The table below lists the elastic constant C13, Debye temperature, estimated Vickers hardness and Poisson's ratio of 6 crystals of space group P3m1 that contain tin, all calculated with MACE-MPA-0 in MACE.

```
crystal   C13 (GPa)  elastic Debye temperature (K)  estimated Vickers hardness (GPa)  Poisson's ratio
Si4GeSn          48                            362                                 5            0.298
Ge11Sn           39                            302                                 6            0.276
Si7Sn5           39                            284                                 4            0.322
Si3GeSn2         47                            282                                 4            0.327
SiGe3Sn2         38                            238                                 3            0.326
Si3Sn5           39                            202                                 3            0.359
```

On the whole, the Poisson's ratio and the Debye temperature move in opposite directions: a higher Poisson's ratio tends to come with a lower Debye temperature. Si4GeSn and Ge11Sn do not follow this. The Poisson's ratio of Si4GeSn is higher (0.298 versus 0.276), but its Debye temperature of 362 K is higher than the 302 K of Ge11Sn.